**A table of work function and density of states near the Fermi level for films that contain tantalum**

The table below lists the work function and density of states near the Fermi level of 9 films that contain tantalum, all calculated with PBE in VASP 6.6.1. These calculations start from structures that had already been relaxed with LDA.

```
crystal          crystal structure                     film  work function (eV)  DOS within 0.2 eV of the Fermi level (states/eV per atom)
Ta5W7Mo2(100)                    –  11 Å, Mo at the surface                4.08                                                       1.24
Ta3Nb2(001)                   C2/m                   15.4 Å                3.72                                                       1.14
Ta5Nb2W7(100)                    –  11 Å, Nb at the surface                3.95                                                       1.11
TaW(100)                         –  11 Å, Ta at the surface                4.05                                                       1.07
TiTaSi2(100)                  Cmmm                   10.5 Å                4.06                                                       0.63
Ta2VC3(001)                   Immm                   18.3 Å                4.00                                                       0.51
TaMnGe4(100)                  C2/m                   16.3 Å                4.57                                                       0.49
TiTaAl4(010)                  Amm2                    7.7 Å                4.35                                                       0.49
TiTaNbC3(11-20)               P3m1                    9.3 Å                3.83                                                       0.36
```

Among these crystals, Ta5W7Mo2(100) has the highest density of states near the Fermi level (1.24 states/eV per atom). The lowest value, 0.36 states/eV per atom, is found for TiTaNbC3(11-20). Within this table, knowing the density of states near the Fermi level of a crystal does not help to predict its work function in any clear way. Splitting the table into two groups helps. Those that contain tungsten, 3 crystals in all, average 1.14 states/eV per atom in density of states near the Fermi level, compared with 0.60 states/eV per atom for the rest.